**Crystals of three elements: elastic constant C13, minimum optical phonon frequency, maximum zone-centre phonon frequency without LO shift and volume per atom**

The elastic constant C13, minimum optical phonon frequency, maximum zone-centre phonon frequency without LO shift and volume per atom of 11 crystals of three elements were computed at the EAM level with LAMMPS 22 Jul 2025. The table below collects the results.

<table>
<tr><th>crystal</th><th>structure</th><th>C13 (GPa)</th><th>min. optical phonon at Γ (cm⁻¹)</th><th>max. phonon at Γ, no LO shift (cm⁻¹)</th><th>volume per atom (Å³)</th></tr>
<tr><td>Fe2NiAg</td><td>P3m1</td><td>66.1</td><td>36.9</td><td>271.76</td><td>13.2</td></tr>
<tr><td>Mg2Cu3Au</td><td>R-3m</td><td>83.2</td><td>37.8</td><td>258.08</td><td>16.1</td></tr>
<tr><td>TaCoW</td><td>P3m1</td><td>80.1</td><td>41.6</td><td>229.67</td><td>15.3</td></tr>
<tr><td>Co2Cu2Ag</td><td>R-3m</td><td>86.5</td><td>44.6</td><td>289.09</td><td>12.9</td></tr>
<tr><td>TaAl10Cu</td><td>R-3</td><td>53.7</td><td>45.6</td><td>293.51</td><td>16.4</td></tr>
<tr><td>Al4NiPt</td><td>I422</td><td>44.2</td><td>51.5</td><td>284.02</td><td>16.1</td></tr>
<tr><td>Co2CuAg</td><td>P3m1</td><td>93.5</td><td>60.8</td><td>285.18</td><td>13.0</td></tr>
<tr><td>AlCu2Pt</td><td>R-3m</td><td>78.2</td><td>67.0</td><td>295.41</td><td>12.9</td></tr>
<tr><td>Fe8W3Mo</td><td>P3m1</td><td>168.5</td><td>91.1</td><td>442.42</td><td>12.9</td></tr>
<tr><td>Fe2Co2Ni3</td><td>I4mm</td><td>140.4</td><td>91.2</td><td>303.55</td><td>11.2</td></tr>
<tr><td>FeCoNi2</td><td>I-4m2</td><td>144.6</td><td>192.8</td><td>312.57</td><td>11.1</td></tr>
</table>

The highest elastic constant C13 was found for Fe8W3Mo, at 168.5 GPa. The lowest elastic constant C13 belonged to Al4NiPt, at 44.2 GPa. Crystals with a higher elastic constant C13 mostly had a smaller volume per atom. Against this tendency, the volume per atom of Mg2Cu3Au (16.1 Å³) was larger than that of Fe2NiAg (13.2 Å³), even though its elastic constant C13 was higher (83.2 GPa against 66.1 GPa).